The table that follows gathers 11 crystals that contain cadmium together with their mean nearest-neighbour distance, bulk modulus, minimum optical phonon frequency and shear modulus. The values are not measured but calculated, with r2SCAN as implemented in VASP.

```
crystal      structure  mean nearest-neighbour distance (Å)  bulk modulus (GPa)  min. optical phonon at Γ (cm⁻¹)  shear modulus (GPa)
Cd2C      antifluorite                                2.531               97.27                            141.2                38.74
CdSO4             Cmcm                                1.606               63.35                             41.6                29.65
CdCN2             R-3m                                1.517               99.01                            197.2                23.42
Cd2GeO4          I-42d                                1.896               83.64                             60.6                16.88
Cd6TeS5           P31m                                2.569               56.63                             38.8                16.22
Cd3Se2S          I-4m2                                2.607               54.80                             40.2                15.73
Cd2SeS            P3m1                                2.577               55.22                             28.6                15.69
Cd4Te3S           Pmm2                                2.699               44.30                             32.9                14.88
Cd4TeSe3          P3m1                                2.680               48.37                             24.7                14.47
HgCdTe2           P3m1                                2.842               39.99                             22.2                13.47
K4CdAs2           R-3m                                2.995               16.28                             36.5                 7.87
```

The highest bulk modulus in the table belongs to CdCN2 and the lowest to K4CdAs2. Looking down the table, I see that the crystals with a larger mean nearest-neighbour distance mostly show a lower bulk modulus. I note an exception in Cd2C and CdSO4. Although Cd2C has a larger mean nearest-neighbour distance (2.531 Å) than CdSO4 (1.606 Å), its bulk modulus of 97.27 GPa is higher than the 63.35 GPa found for CdSO4. Cd2C and Cd2SeS have nearly the same mean nearest-neighbour distance, 2.531 Å and 2.577 Å, but clearly different bulk moduli: 97.27 GPa and 55.22 GPa.